Below are transverse speed of sound and volume per atom of 14 crystals that contain bismuth. All values come from MACE-MPA-0+D3(BJ) calculations run in MACE.

```
crystal              structure  transverse speed of sound (km/s)  volume per atom (Å³)
Ga2In2Bi3As                R3m                              1.46                 32.30
Y2Bi3SbBr2O8              I4mm                              2.31                 16.91
ScAlBi2O6                P-6m2                              2.52                 13.71
Cd2Bi2BrClO4                Pm                              1.68                 19.62
AgBiAsI                    R3m                              1.05                 27.77
Si4BiSb3O14               R-3m                              3.63                 10.74
ZnCdBi4O12                  Pm                              2.23                 14.13
La2TiBiO6                   R3                              2.08                 16.01
Al3BiAs2                  Imm2                              2.34                 25.19
Y2BiSb3Br2O8              I4mm                              2.67                 16.22
Na2BiSbO6                   R3                              2.51                 13.64
Ba2TaBiO6                Fm-3m                              2.57                 16.22
YBiSbBrO4               I4/mmm                              2.51                 16.58
GaBiO3        cubic perovskite                              3.02                 11.66
```

Where the transverse speed of sound is higher, the volume per atom is smaller in most cases. Y2BiSb3Br2O8 and Na2BiSbO6 run against this: Y2BiSb3Br2O8 has the higher transverse speed of sound (2.67 km/s against 2.51 km/s), yet its volume per atom is larger, 16.22 Å³ against 13.64 Å³. Likewise, YBiSbBrO4 has a higher transverse speed of sound than ZnCdBi4O12 (2.51 km/s against 2.23 km/s) while its volume per atom (16.58 Å³) is larger than that of ZnCdBi4O12 (14.13 Å³). Crystals that contain arsenic, 3 in all, show a mean transverse speed of sound of 1.62 km/s. For the others the mean is 2.52 km/s. The transverse speed of sound spans 1.05 km/s (AgBiAsI) to 3.63 km/s (Si4BiSb3O14).